Below are densities of 8 crystals of three elements. None of the values is measured. They were computed in GPAW 26.7.0 with PBEsol. Mean atomic mass comes from the chemical formula, not from the calculations.

| crystal | structure | density (g/cm³) | mean atomic mass (u) |
|---|---|---|---|
| LuTlTe2 | R-3m | 8.28 | 158.6 |
| Hg3SeS2 | P3m1 | 7.71 | 124.1 |
| Zr3NbN4 | P4/mmm | 7.69 | 52.8 |
| NbVN2 | Pmma | 7.53 | 43.0 |
| AlInBi2 | P3m1 | 6.69 | 139.9 |
| AlGa2N3 | P3m1 | 5.05 | 34.7 |
| YScO3 | R3c | 4.79 | 36.4 |
| NaNbO3 | P4/mbm | 4.61 | 32.8 |

The density and the mean atomic mass tend to rise together. Crystals with a higher density mostly have a higher mean atomic mass. Not every pair fits. For Zr3NbN4, the density is 7.69 g/cm³, higher than the 6.69 g/cm³ of AlInBi2. Its mean atomic mass of 52.8 u is lower than the 139.9 u of AlInBi2. AlInBi2 has the heavier atoms. Yet Zr3NbN4 is the denser crystal. The atoms of AlInBi2 occupy 34.7 Å³ each, against 11.4 Å³. Density is mass over volume per atom. The extra volume outweighs the extra mass. Compare Hg3SeS2 and Zr3NbN4. Their densities are 7.71 g/cm³ and 7.69 g/cm³, nearly equal. Their mean atomic masses are 124.1 u and 52.8 u, clearly apart. For density, LuTlTe2 leads with 8.28 g/cm³. NaNbO3 comes last with 4.61 g/cm³.